# Computed volume per atom and minimum direct gap for a set of crystals of space group Pmm2

This table contains 12 crystals of space group Pmm2. Their volume per atom and minimum direct gap were not taken from experiment but calculated with r2SCAN+D3(BJ) in VASP.

| crystal | volume per atom (Å³) | minimum direct gap (eV) |
|---|---|---|
| AlB7P8 | 16.89 | 0.81 |
| W2SeS3 | 18.62 | 1.42 |
| AlBP2 | 19.88 | 0.89 |
| TaReMo2S8 | 17.94 | 1.56 |
| Si3PbC4 | 11.83 | 1.45 |
| Si3SnC4 | 11.46 | 1.57 |
| W3MoTe2Se6 | 21.81 | 0.90 |
| AlB7Sb8 | 24.24 | 0.31 |
| AlB7As8 | 19.18 | 0.73 |
| ZnSn3O4 | 17.01 | 1.90 |
| ZnSn5O6 | 17.12 | 1.61 |
| AlB3PN3 | 11.36 | 1.91 |

In general, a larger minimum direct gap goes with a smaller volume per atom in this table, although the relation does not hold for every pair. Against this tendency, the volume per atom of W2SeS3 (18.62 Å³) is larger than that of AlB7P8 (16.89 Å³), even though the minimum direct gap of W2SeS3 (1.42 eV) is larger than that of AlB7P8 (0.81 eV). A further exception is found for ZnSn5O6 and Si3PbC4: the minimum direct gap of ZnSn5O6 is larger (1.61 eV against 1.45 eV), yet its volume per atom is larger (17.12 Å³ against 11.83 Å³). The volume per atom ranges from 11.36 Å³ for AlB3PN3 to 24.24 Å³ for AlB7Sb8.